Each row is one of 9 crystals of space group Cmcm. The columns give bulk modulus, shear modulus and volume per atom. Every value was calculated with SevenNet-l3i5, using SevenNet 0.13.0.

| crystal | bulk modulus (GPa) | shear modulus (GPa) | volume per atom (Å³) |
|---|---|---|---|
| ThZnSe3 | 68 | 21.44 | 24.186 |
| ThFeSe3 | 107 | 34.10 | 20.530 |
| Cu2S | 41 | 13.02 | 16.605 |
| LuRe2SiC | 212 | 45.64 | 15.438 |
| HfCo2SiGe | 179 | 46.58 | 13.934 |
| MgMoO4 | 55 | 34.42 | 13.887 |
| YSc2In2N5 | 165 | 93.93 | 12.863 |
| FeCo3Ge | 217 | 50.27 | 11.508 |
| ZnGe2O5 | 166 | 60.69 | 11.194 |

The bulk modulus spans from 41 GPa for Cu2S to 217 GPa for FeCo3Ge. Sorting by bulk modulus roughly sorts by shear modulus too. The crystals with a higher bulk modulus mostly show a higher shear modulus.

Compare LuRe2SiC with YSc2In2N5. The bulk modulus of LuRe2SiC is higher, at 212 GPa against 165 GPa. The shear modulus of LuRe2SiC is lower, at 45.64 GPa against 93.93 GPa. This breaks the trend. Compare YSc2In2N5 and ZnGe2O5. Their bulk moduli are 165 GPa and 166 GPa, nearly equal. Their shear moduli are 93.93 GPa and 60.69 GPa, clearly apart. Of the crystals listed, 3 contain germanium. On average, their bulk modulus is 187 GPa. For the others it is 108 GPa.